The following table gives calculated values for the density and lattice parameter a of 8 crystals with the zinc-blende structure. The calculations were carried out in UPET with PET-MAD-S 1.6+D3(BJ). The mean atomic mass is included for comparison. It is fixed by the formula and is not a computed result.

| crystal | density (g/cm³) | a (Å) | mean atomic mass (u) |
|---|---|---|---|
| TiC | 3.839 | 4.697 | 29.9 |
| ScP | 2.467 | 5.891 | 38.0 |
| GaN | 6.168 | 4.484 | 41.9 |
| CuBr | 5.393 | 5.611 | 71.7 |
| ZnTe | 5.725 | 6.072 | 96.5 |
| HgS | 7.512 | 5.903 | 116.3 |
| HgSe | 7.927 | 6.165 | 139.8 |
| HgTe | 7.811 | 6.536 | 164.1 |

Broadly speaking, the mean atomic mass increases with the density in this set, so that a higher density generally means a higher mean atomic mass. The trend does not hold for TiC and ScP. Although the density of TiC is higher (3.839 g/cm³ compared with 2.467 g/cm³), its mean atomic mass of 29.9 u is lower than the 38.0 u of ScP. At first sight one might expect ScP, with its heavier atoms, to be the denser crystal. It is not, because each atom occupies more space: 25.554 Å³ for ScP against 12.951 Å³ for TiC. Since density is mean atomic mass over volume per atom, this difference in volume decides the comparison.